The volume per atom and density of states near the Fermi level of 6 crystals that contain nickel were calculated with PBEsol by means of VASP 6.6.1. The values are reported in the table below.

```
crystal,volume per atom (Å³),DOS within 0.2 eV of the Fermi level (states/eV per atom)
Zr2NiPd (P4/mmm),16.97,1.187
NiPtO2 (R-3m),10.46,0.505
Al5Ni4Cu (P-6m2),12.40,0.395
NiCu7 (C2/m),11.19,0.380
TiNi2IrSi4 (Pm),12.70,0.302
Ni2IrSi6 (I4/mmm),13.73,0.169
```

At one end of the range lies Zr2NiPd, with a volume per atom of 16.97 Å³, and at the other end lies NiPtO2, with a volume per atom of 10.46 Å³. The values of the volume per atom are scattered without apparent order when they are set against the density of states near the Fermi level.